**Calculated basal-plane thermal expansion coefficient at 300 K and elastic constant C33 for crystals of space group P-6m2**

Each row is one of 8 crystals of space group P-6m2. The basal-plane thermal expansion coefficient at 300 K and elastic constant C33 come from calculations with PET-OMAD-S. The program was UPET.

```
crystal	basal-plane thermal expansion coefficient at 300 K (×10⁻⁶/K)	C33 (GPa)
BaLiAs	18.1	64.90
Al3Ni	28.0	211.33
Al2CuPt	12.2	244.69
NiRu2Mo	7.9	479.12
NiRu3	5.6	514.32
ZrMoC2	6.8	524.56
SiC	3.1	533.25
Ta2MoN3	5.4	685.21
```

Crystals with a higher elastic constant C33 tend to have a smaller basal-plane thermal expansion coefficient at 300 K. The rule is not strict. Al3Ni and BaLiAs break the pattern. With 211.33 GPa against 64.90 GPa, Al3Ni has the higher elastic constant C33. Its basal-plane thermal expansion coefficient at 300 K of 28.0 ×10⁻⁶/K is larger than the 18.1 ×10⁻⁶/K of BaLiAs. Ta2MoN3 has the highest elastic constant C33 in the table, at 685.21 GPa. BaLiAs has the lowest elastic constant C33, at 64.90 GPa. The mean elastic constant C33 is 562.96 GPa for the 3 crystals that contain molybdenum, and 313.70 GPa for the rest.